The table lists the maximum atomic spin moments of 9 crystals that contain vanadium, calculated with HSEsol in VASP 6.6.1. Structure relaxation was done separately, with rev-vdW-DF2. Mean atomic masses are taken from the formula and were not calculated.

| crystal | structure | mean atomic mass (u) | max. spin moment of an atom (μB) |
|---|---|---|---|
| VSn2S6 | P-3m1 | 53 | 1.197 |
| TaVW2S8 | Imm2 | 71 | 1.445 |
| VMoTe3Se | P3m1 | 101 | 1.369 |
| VPtTe2Se2 | P2/m | 110 | 1.887 |
| VCuP2Se6 | C2 | 65 | 1.915 |
| VPtSnSe6 | P3m1 | 93 | 1.889 |
| VMoS4 | P-6m2 | 46 | 1.115 |
| VWMo2S8 | P-6m2 | 57 | 1.112 |
| VGe2SbTe5 | P3m1 | 106 | 2.103 |

The largest maximum atomic spin moment belongs to VGe2SbTe5, the smallest to VWMo2S8. Crystals with a higher mean atomic mass mostly have a larger maximum atomic spin moment. One exception: VMoTe3Se has a higher mean atomic mass than VCuP2Se6 (101 u against 65 u), while its maximum atomic spin moment is smaller (1.369 μB against 1.915 μB).